The following table holds the formation energy, density and volume per atom of 12 crystals of two elements. The values come from calculations in VASP 6.6.1 with GAM.

```
crystal,structure,formation energy (eV/atom),density (g/cm³),volume per atom (Å³)
Y2O3,P-3m1,-3.08,5.35,14.0
RuSe2,rutile,0.16,6.74,21.3
RuS2,rutile,0.07,5.18,17.7
SiSn3,I-42d,0.35,6.25,25.5
RuO2,rutile,-0.69,6.76,10.9
NbPt2,I4/mmm,-0.52,16.19,16.5
TiPt,CsCl type,-0.59,12.51,16.1
VPt,CsCl type,-0.19,13.11,15.6
PdSi2,fluorite,-0.13,5.81,15.5
PbO2,Pa-3,-0.63,9.61,13.8
TaPt,CsCl type,-0.16,18.31,17.1
Pt2W,I4/mmm,-0.04,20.30,15.7
```

Of all entries, SiSn3 has the largest volume per atom (25.5 Å³) and RuO2 the smallest volume per atom (10.9 Å³). In most cases, a larger volume per atom goes with a higher formation energy. Compared with PdSi2, NbPt2 has a larger volume per atom (16.5 Å³ against 15.5 Å³) but a formation energy that is lower (-0.52 eV/atom against -0.13 eV/atom). This pair runs against the tendency. Splitting the table gives 3 crystals that contain oxygen, with a mean volume per atom of 12.9 Å³. The other crystals average 17.9 Å³. Y2O3 and PbO2 have nearly the same volume per atom (14.0 Å³ and 13.8 Å³) but clearly different formation energies (-3.08 eV/atom and -0.63 eV/atom).